# Crystals that contain arsenic: calculated band gaps

The table below lists the band gaps of 9 crystals that contain arsenic, which I calculated with PBE+D3(BJ) in GPAW 26.7.0. I did not relax the structures in this step. They had been relaxed with LDA beforehand. Unlike the calculated columns, the mean atomic mass needs nothing beyond the formula.

| crystal | mean atomic mass (u) | band gap (eV) |
|---|---|---|
| GaIn3As4 (P-43m) | 89.23 | 0.000 |
| LiAsSe2 (Cm) | 59.95 | 0.362 |
| Al2InAs3 (I-4m2) | 65.59 | 1.215 |
| Cu3As (I-43d) | 66.39 | 0.000 |
| Al3Ga5As5P3 (P3m1) | 56.07 | 1.037 |
| Al2SbAs (P3m1) | 62.66 | 0.545 |
| GaInBiAs (P3m1) | 117.11 | 0.000 |
| AlIn2As2P (Cm) | 72.91 | 0.837 |
| GaInSbAs (P3m1) | 95.31 | 0.000 |

Sorting the table by band gap puts most crystals in roughly the reverse order by mean atomic mass, so a larger band gap usually means a lower mean atomic mass. One exception is Al2InAs3: its band gap is larger than that of LiAsSe2 (1.215 eV against 0.362 eV), yet its mean atomic mass is higher (65.59 u against 59.95 u). Taking only the 4 crystals that contain aluminium, I get a mean band gap of 0.908 eV, compared with 0.072 eV for all other entries. These calculations do not show whether all of these crystals can be made. Some of them exist only on paper.